### Calculated outward shift of the neighbours and maximum shift of a host atom for point defects in crystals that contain silicon

This entry lists 6 point defects in crystals that contain silicon together with their outward shift of the neighbours and maximum shift of a host atom, which I obtained from WC calculations in SIESTA 5.4.2.

```
crystal  crystal structure                                      defect  mean outward shift of neighbours (Å)  max. shift of a host atom (Å)
Si3N4               P6_3/m   N vacancy (site 1 of 2), cell of 27 atoms                                 −0.11                            0.1
NiSi2             fluorite                Ni vacancy, cell of 23 atoms                                 −0.09                            0.1
Zn2SiO4              I-42d                Zn vacancy, cell of 27 atoms                                  0.05                            0.1
SiSn3O8               Cmmm  O vacancy (next to 3 Sn), cell of 23 atoms                                 −0.12                            0.2
TiSiO4               F-43m                 O vacancy, cell of 23 atoms                                 −0.24                            0.3
Si                     R-3  Si vacancy (site 1 of 2), cell of 31 atoms                                 −0.40                            1.1
```

On the whole, the outward shift of the neighbours is smaller where the maximum shift of a host atom is larger.